# Table of defect formation energy, maximum shift of a host atom, density of states near the Fermi level and outward shift of the neighbours for point defects in crystals that contain tungsten

We calculate the defect formation energy, maximum shift of a host atom, density of states near the Fermi level and outward shift of the neighbours of 11 point defects in crystals that contain tungsten with PBEsol, using the unnamed plane-wave code, and collect the results below.

```
crystal   crystal structure                                                     defect  defect formation energy (eV)  max. shift of a host atom (Å)  DOS within 0.4 eV of the Fermi level (states/eV per atom)  mean outward shift of neighbours (Å)
Ti3W3C5                  Cm                 Ti vacancy (site 1 of 2), cell of 32 atoms                          5.22                           0.07                                                       0.33                                 0.003
Nb2WCN2                Amm2         Nb vacancy (next to 2 C and 4 N), cell of 29 atoms                          4.30                           0.16                                                       0.23                                 0.117
NbWSi3Ge                 Pm       Nb vacancy (next to 2 Ge and 8 Si), cell of 23 atoms                          3.85                           0.15                                                       0.33                                -0.062
Zr2WSi2              P4/mbm                               Si vacancy, cell of 29 atoms                          3.67                           0.09                                                       0.46                                -0.033
WMoC               P2_12_12                                W vacancy, cell of 23 atoms                          2.56                           0.13                                                       0.50                                -0.070
Hf3W3C5                  Cm           W-on-Hf antisite (site 2 of 2), cell of 33 atoms                          2.33                           0.07                                                       0.36                                -0.035
W5Si6Ge4                 Cm                 Ge vacancy (site 2 of 4), cell of 29 atoms                          1.93                           0.19                                                       0.32                                -0.052
NbAl6W               P4/mmm  Al vacancy (next to 8 Al, 2 Nb and 2 W), cell of 31 atoms                          1.28                           0.15                                                       0.28                                -0.059
WMoN2                Pmc2_1                               Mo vacancy, cell of 31 atoms                          0.71                           0.14                                                       0.41                                -0.008
RuW                 WC type                         Ru-on-W antisite, cell of 36 atoms                         -0.44                           0.02                                                       0.84                                -0.022
TaW7N8                   Pm                  W vacancy (site 1 of 7), cell of 31 atoms                         -2.01                           0.13                                                       0.38                                 0.059
```

At 0.19 Å, the maximum shift of a host atom of the Ge vacancy in W5Si6Ge4 is the largest in the set. The Ru-on-W antisite in RuW has the smallest, 0.02 Å. The density of states near the Fermi level and the maximum shift of a host atom mostly move in opposite directions across the table. Compare the Mo vacancy in WMoN2 and the Ti vacancy in Ti3W3C5. The density of states near the Fermi level of the Mo vacancy in WMoN2 is higher, 0.41 states/eV per atom against 0.33 states/eV per atom, yet its maximum shift of a host atom of 0.14 Å is larger than the 0.07 Å of the Ti vacancy in Ti3W3C5. The 3 crystals that contain niobium have a mean maximum shift of a host atom of 0.15 Å, the others 0.11 Å. We treat the defects as neutral and take their energies for atoms exchanged with the pure elements.